A table of crystals of space group Cmcm that contain rhenium with their mean nearest-neighbour distance and lattice parameter c

The table below lists the mean nearest-neighbour distance and lattice parameter c of 7 crystals of space group Cmcm that contain rhenium, as calculated with MACE-MPA-0 in MACE 0.3.16. The mean atomic mass in the table is not a result of the calculations. It follows directly from the chemical formula. Calculations of this kind leave open whether every one of these crystals can be made, and some of them exist only on paper.

```
crystal  mean nearest-neighbour distance (Å)  c (Å)  mean atomic mass (u)
Al6Re                                 2.5754   9.05                    50
YRe2SiB                               2.2701   7.31                   100
Re3B                                  2.2240   7.49                   142
YRe2GeC                               2.2186   7.51                   109
YRe2SiC                               2.2091   7.39                   100
La3ReO8                               2.0964   6.35                    61
Y3ReO8                                2.0488   6.32                    48
```

The mean nearest-neighbour distance is largest for Al6Re, which reaches 2.5754 Å, and smallest for Y3ReO8, which has 2.0488 Å. In most cases, the crystals whose lattice parameter c is larger are also those whose mean nearest-neighbour distance is larger. Consider, as a counterexample, YRe2GeC and YRe2SiB. The lattice parameter c is 7.51 Å for YRe2GeC and 7.31 Å for YRe2SiB, whereas the mean nearest-neighbour distance is 2.2186 Å and 2.2701 Å, so the mean nearest-neighbour distance of YRe2GeC is smaller despite its larger lattice parameter c.